PBE calculations in GPAW 26.7.0 supplied the maximum atomic spin moment, Fermi velocity and degree of spin polarisation near the Fermi level of the 8 crystals that contain cobalt in the following table. The structures used here come from an earlier relaxation carried out with PBEsol. The column of mean atomic mass derives from the formula alone, not from the calculations.

```
crystal    structure  max. spin moment of an atom (μB)  mean Fermi velocity (×10⁵ m/s)  degree of spin polarisation (%)  mean atomic mass (u)
CoRu            R-3m                              0.98                           4.104                            10.53                 80.00
CoCu           P-3m1                              1.60                           4.633                            45.59                 61.24
Co3Ag           Pmmm                              1.71                           2.778                            71.50                 71.17
CoNiPt          P3m1                              1.83                           3.389                            69.20                104.24
CoRh         WC type                              1.86                           3.429                             5.47                 80.92
MnAlFeCo       F-43m                              2.30                           0.980                            96.52                 49.17
FeCo3     Cu3Au type                              2.50                           3.163                            49.01                 58.16
MnCo       CsCl type                              2.67                           3.038                            81.07                 56.94
```

The highest degree of spin polarisation near the Fermi level belongs to MnAlFeCo (96.52 %) and the lowest to CoRh (5.47 %). Sorting the table by Fermi velocity shows the degree of spin polarisation near the Fermi level decreasing for the most part. An exception is CoCu: its Fermi velocity is higher than that of CoRh (4.633 ×10⁵ m/s against 3.429 ×10⁵ m/s), yet its degree of spin polarisation near the Fermi level is higher (45.59 % against 5.47 %). Similar values of Fermi velocity need not imply similar values of degree of spin polarisation near the Fermi level: CoNiPt and CoRh have 3.389 ×10⁵ m/s and 3.429 ×10⁵ m/s, but 69.20 % and 5.47 %.